I calculated the volume per atom, band gap and effective electron mass of 8 crystals of space group Cmcm that contain fluorine with PBEsol in GPAW. The results are in the table. The mean atomic mass column comes from the formula, not from the calculations.

```
crystal  volume per atom (Å³)  band gap (eV)  electron mass (mₑ)  mean atomic mass (u)
CsCu2F3                 16.45           1.00                 1.4                    53
Sn2IF3                  21.74           2.15                 0.4                    70
MgHgHF3                 13.27           2.87                 0.7                    47
MgCdHF3                 12.46           4.17                 1.0                    32
MgZnHF3                 10.78           4.85                 0.9                    25
K2TeOF4                 17.09           4.90                 1.5                    37
K2SeOF4                 15.93           5.08                 2.3                    31
NaBF4                   12.04           7.96                 0.6                    18
```

As a tendency, a higher mean atomic mass goes with a larger volume per atom. CsCu2F3 and K2TeOF4 go against this. The mean atomic mass of CsCu2F3 is higher (53 u against 37 u), but its volume per atom is smaller (16.45 Å³ against 17.09 Å³). Split the table by whether the crystals contain hydrogen: the 3 that do average 12.17 Å³ in volume per atom, the others 16.65 Å³.

PBEsol usually gives band gaps smaller than the measured values. Whether each of these crystals can actually be made is not something these calculations show. Some are known only on paper.